Films with (001) faces: minimum direct gap, ionisation energy, surface energy and electron affinity

This table contains 6 films with (001) faces together with their minimum direct gap, ionisation energy, surface energy and electron affinity, each calculated with PBEsol as implemented in GPAW.

\begin{tabular}{lrrrrrr}
\hline
crystal & crystal structure & film & minimum direct gap (eV) & ionisation energy (eV) & surface energy (J/m²) & electron affinity (eV) \\
\hline
TiO2(001) & rutile & 5.9 Å & 2.742 & 6.858 & 1.121 & 4.13 \\
NaF(001) & rock salt & 13.9 Å & 5.798 & 6.820 & 0.287 & 1.02 \\
RbCl(001) & rock salt & 16.3 Å & 4.809 & 6.054 & 0.114 & 1.25 \\
MgSiO3(001) & C2/c & 7.4 Å & 3.298 & 5.936 & 1.250 & 2.83 \\
MgS(001) & rock salt & 5.2 Å & 3.352 & 5.804 & 0.450 & 2.54 \\
CsCl(001) & rock salt & 6.9 Å & 4.745 & 5.793 & 0.094 & 1.06 \\
\hline
\end{tabular}

With some exceptions, the crystals with a higher surface energy are also those with a larger electron affinity. Although the surface energy of NaF(001) (0.287 J/m²) is higher than that of RbCl(001) (0.114 J/m²), the electron affinity of NaF(001) (1.02 eV) is smaller than that of RbCl(001) (1.25 eV). Among the listed crystals, the surface energy is highest for MgSiO3(001) (1.250 J/m²) and lowest for CsCl(001) (0.094 J/m²).